Computed distance to the site's neighbours and maximum atomic spin moment for point defects in crystals that contain oxygen

Listed below are the distance to the site's neighbours and maximum atomic spin moment of 14 point defects in crystals that contain oxygen, as calculated with LDA using CP2K.

<table>
<tr><th>crystal</th><th>crystal structure</th><th>defect</th><th>mean distance to neighbours (Å)</th><th>max. spin moment of an atom (μB)</th></tr>
<tr><td>GaBO3</td><td>R-3c</td><td>16.7% N</td><td>1.445</td><td>0.86</td></tr>
<tr><td>GeO2</td><td>Pbcn</td><td>N-doped, cell of 24 atoms</td><td>1.889</td><td>0.84</td></tr>
<tr><td>Sn2SeO3</td><td>R-3m</td><td>As-doped, cell of 24 atoms</td><td>2.620</td><td>0.56</td></tr>
<tr><td>Si3GeO8</td><td>Immm</td><td>Sb-doped, cell of 48 atoms</td><td>2.027</td><td>0.56</td></tr>
<tr><td>MgO2</td><td>Pa-3</td><td>Bi-doped, cell of 48 atoms</td><td>2.330</td><td>0.48</td></tr>
<tr><td>NaNO3</td><td>R-3c</td><td>8.33% F</td><td>1.967</td><td>0.46</td></tr>
<tr><td>Al4CO4</td><td>Cmc2_1</td><td>12.5% Pb</td><td>2.248</td><td>0.45</td></tr>
<tr><td>Zr2SiGeO8</td><td>P-4m2</td><td>Sb-doped, cell of 24 atoms</td><td>1.967</td><td>0.42</td></tr>
<tr><td>BiIO</td><td>P4/nmm</td><td>Sn-doped, cell of 24 atoms</td><td>2.195</td><td>0.40</td></tr>
<tr><td>Mg2Ti3O8</td><td>P6_3mc</td><td>Ag-doped, cell of 26 atoms</td><td>2.097</td><td>0.36</td></tr>
<tr><td>SiGeO4</td><td>I-4</td><td>Al-doped, +2.25% biaxial strain in the (001) plane, cell of 24 atoms</td><td>1.728</td><td>0.22</td></tr>
<tr><td>Ga2O3</td><td>R-3c</td><td>25% Cd</td><td>2.237</td><td>0.21</td></tr>
<tr><td>GeSnO4</td><td>I-4m2</td><td>In-doped, cell of 30 atoms</td><td>2.109</td><td>0.17</td></tr>
<tr><td>In2CdO4</td><td>spinel</td><td>25% Mg</td><td>2.107</td><td>0.14</td></tr>
</table>

When the crystals are compared by distance to the site's neighbours, no consistent trend in the maximum atomic spin moment is observed. The largest maximum atomic spin moment in the table is found for GaBO3 with 16.7% N, at 0.86 μB, and the smallest for In2CdO4 with 25% Mg, at 0.14 μB.